This memo covers 10 crystals that contain gallium. For each one the table gives volume per atom and density, as calculated with AM05 in VASP.

```
crystal	structure	volume per atom (Å³)	density (g/cm³)
Ga2BiSb	P-4m2	30.33	6.4
Ga12W	Im-3	16.43	7.9
MgGa3Pt	I4mm	17.48	8.1
ScGa3	Cu3Au type	16.58	6.4
LaGa3Pt	I4mm	19.57	9.2
ScAl2GaN4	P3m1	11.59	4.0
ThGa2	I4_1/amd	21.52	9.6
GaBi	zinc blende	32.02	7.2
Ga2AsP	P-4m2	21.42	4.8
GaTe	rock salt	24.43	6.7
```

ThGa2 comes out on top for density with 9.6 g/cm³, while ScAl2GaN4 sits at the bottom with 4.0 g/cm³. There is no obvious pattern connecting density with volume per atom in the table. For reference: density equals mean atomic mass over volume per atom. Taking u and Å³, the factor 1.6605 converts the result to g/cm³.